### Results for crystals of space group P-4m2 that contain platinum: density and lattice parameter a

Below are the density and lattice parameter a of 9 crystals of space group P-4m2 that contain platinum. They were calculated, not measured. The method was MACE-MPA-0, and the program was MACE 0.3.16. The mean atomic mass was taken from the formula. The calculations do not affect it.

```
crystal      density (g/cm³)  a (Å)  mean atomic mass (u)
Al2Co2CuPt             7.584   4.19                    72
Al2CuPtRu2             8.473   4.32                    86
Co3Cu3Pt2             12.429   3.71                    95
Ti2Pt2SiGe             9.253   4.20                    98
Fe2Co3Pt3             13.664   3.75                   109
FeCoNi3Pt3            13.896   3.72                   110
Fe3Pd3Pt2             12.609   3.85                   110
Hf2CoPt3Si4           12.215   3.86                   111
FeNi3Pt4              15.386   3.79                   127
```

The table shows a tendency. A larger lattice parameter a usually comes with a lower density. FeNi3Pt4 and Co3Cu3Pt2 go against this tendency. FeNi3Pt4 has the larger lattice parameter a, 3.79 Å against 3.71 Å. Yet its density is higher, 15.386 g/cm³ against 12.429 g/cm³.

Split the table into the 4 crystals that contain iron and the others. The mean lattice parameter a is 3.78 Å in the first group. It is 4.06 Å in the second. Sorted by lattice parameter a, the table starts with Co3Cu3Pt2 at 3.71 Å. It ends with Al2CuPtRu2 at 4.32 Å.